This entry collects refractive index at 589 nm with excitons, energy of the first bright exciton and exciton binding energy for 11 crystals that contain hafnium. The values come from HSE06+BSE calculations carried out in VASP. Structural relaxation was carried out separately, with r2SCAN, before these values were calculated. The mean atomic mass is not a calculated result but follows directly from the formula.

| crystal | structure | mean atomic mass (u) | refractive index at 589 nm, with excitons | first bright exciton (eV) | binding energy of the lowest direct exciton (eV) |
|---|---|---|---|---|---|
| ZrHfO4 | P-4m2 | 55.62 | 2.4 | 5.41 | 0.4 |
| ZrHfO4 | Pc | 55.62 | 2.3 | 5.29 | 0.6 |
| HfO2 | I4_1/amd | 70.16 | 2.1 | 5.75 | 0.6 |
| HfGeO4 | I4_1/a | 52.52 | 2.1 | 5.88 | 0.4 |
| Hf3TiO8 | P-43m | 59.28 | 2.3 | 4.55 | 0.8 |
| HfZnF6 | R-3 | 44.73 | 1.6 | 7.34 | 2.9 |
| MgHfO3 | R3c | 50.16 | 2.1 | 6.17 | 0.8 |
| Hf3N2O3 | Cmcm | 76.44 | 2.3 | 4.25 | 0.5 |
| HfSiO4 | I4_1/amd | 45.10 | 2.0 | 6.52 | 1.0 |
| HfO2 | Pbcn | 70.16 | 2.1 | 5.81 | 0.6 |
| ZrHf3O8 | I-42m | 62.89 | 2.2 | 5.77 | 0.4 |

The energy of the first bright exciton is highest for HfZnF6, at 7.34 eV, and lowest for Hf3N2O3, at 4.25 eV. As a rule, though not always, a higher energy of the first bright exciton comes with a lower refractive index at 589 nm with excitons. Compare ZrHfO4 (P-4m2) and Hf3TiO8: the energy of the first bright exciton is higher for ZrHfO4 (P-4m2) (5.41 eV as opposed to 4.55 eV), yet the refractive index at 589 nm with excitons of ZrHfO4 (P-4m2) is higher, at 2.4 against 2.3.